Calculated Young's modulus, elastic constant C12 and band gap for crystals of space group I4/mmm

Below, Young's modulus, elastic constant C12 and band gap for 6 crystals of space group I4/mmm. All of it was calculated in VASP at the PBE level.

```
crystal      Young's modulus (GPa)  C12 (GPa)  band gap (eV)
CsRb3I2Br2                    13.1       3.30          3.833
Na4MgTe2Br2                   34.9      20.99          0.515
LiAgO                         62.9      68.65          1.152
CoCu2                        146.7      74.91          0.000
TiAl2Co2                     174.8      74.05          0.000
NbRe2                        341.1     221.08          0.000
```

On the whole, the crystals with a higher elastic constant C12 are the ones with a smaller band gap. LiAgO breaks this: its elastic constant C12 is higher than that of Na4MgTe2Br2, 68.65 GPa against 20.99 GPa, yet its band gap is larger, 1.152 eV against 0.515 eV.